Here you will find calculated values of the mean nearest-neighbour distance and density for 15 crystals of space group I-4m2 that contain silicon. The calculations were done with PBE in VASP. The column with the mean atomic mass is derived from the formula of each crystal rather than calculated.

| crystal | mean nearest-neighbour distance (Å) | density (g/cm³) | mean atomic mass (u) |
|---|---|---|---|
| TaSi | 2.54 | 10.250 | 104.5 |
| Ti3Pt3SiGe2 | 2.57 | 9.448 | 100.2 |
| YCoIrSi2 | 2.50 | 8.372 | 79.2 |
| ErNiRuSi2 | 2.50 | 8.044 | 76.6 |
| TaWMo2Si8 | 2.64 | 7.779 | 65.1 |
| VFeNiSi | 2.46 | 6.990 | 48.4 |
| WSiO4 | 1.83 | 6.941 | 46.0 |
| La3Si2N3O4 | 2.10 | 6.657 | 48.2 |
| NbNiSi2 | 2.52 | 6.338 | 51.9 |
| TiFePdSi2 | 2.42 | 6.201 | 53.3 |
| WSi2SnO8 | 1.73 | 6.100 | 40.6 |
| LaSiGe | 2.71 | 5.751 | 79.9 |
| SiGe9 | 2.48 | 4.771 | 68.2 |
| Si5Ge4C | 2.30 | 3.834 | 44.3 |
| Si9Ge | 2.37 | 2.608 | 32.5 |

LaSiGe has the largest mean nearest-neighbour distance in this set, 2.71 Å, while WSi2SnO8 has the smallest, 1.73 Å. Crystals with a larger mean nearest-neighbour distance mostly have a higher mean atomic mass as well, though not in every case. TaWMo2Si8 and YCoIrSi2 go against this tendency. The mean nearest-neighbour distance of TaWMo2Si8 (2.64 Å) is larger than that of YCoIrSi2 (2.50 Å), yet its mean atomic mass (65.1 u) is lower than the mean atomic mass of YCoIrSi2 (79.2 u). Although TaSi and NbNiSi2 are almost equal in mean nearest-neighbour distance (2.54 Å against 2.52 Å), the mean atomic mass of TaSi is 104.5 u and that of NbNiSi2 is 51.9 u.